**Crystals of two elements and their volume per atom and density**

Here we look at 6 crystals of two elements. For each one, PBE calculations in VASP 6.6.1 gave the volume per atom and density shown in the table.

```
crystal  structure  volume per atom (Å³)  density (g/cm³)
KGe2        P4/nmm                 28.00             3.65
NaOs          Pmmn                 22.24             7.96
MoH3          R-3c                  6.60             6.23
Ca3Cl2      P4/mmm                 35.51             1.79
Sb2Se3        P4mm                 35.01             4.56
InSe5       P6/mmm                 27.00             5.22
```

Crystals with a larger volume per atom mostly have a lower density. An exception is NaOs: its volume per atom is larger than that of MoH3 (22.24 Å³ against 6.60 Å³), yet its density is higher (7.96 g/cm³ against 6.23 g/cm³). NaOs has the larger volume per atom, yet it is denser than MoH3. The reason is that its atoms are heavier on average, 106.61 u against 24.74 u, and density is mean atomic mass over volume per atom.